Calculated values of band gap and effective hole mass for crystals of space group Pm

Listed below are the band gap and effective hole mass of 10 crystals of space group Pm, as calculated with r2SCAN in VASP.

```
crystal       band gap (eV)  hole mass (mₑ)
Cd5Te3SeS               0.7             0.2
Al3Ga5C6                0.9             0.5
Zn2Cd2TeSeS2            0.6             0.3
Al6As5P                 1.7             0.3
Nb2VSbO10               0.8             2.2
ZnCd2HgSe4              0.6             0.2
AlGa2In3P6              1.6             0.3
ScGaIn2N4               1.3             0.4
Y2Sc5InN8               0.8             0.5
ZnCd2Te3                1.2             0.2
```

For the remaining crystals the mean band gap is 1.2 eV, whereas for the 3 crystals that contain selenium it is 0.6 eV. A clear correlation between effective hole mass and band gap is not found in the present data.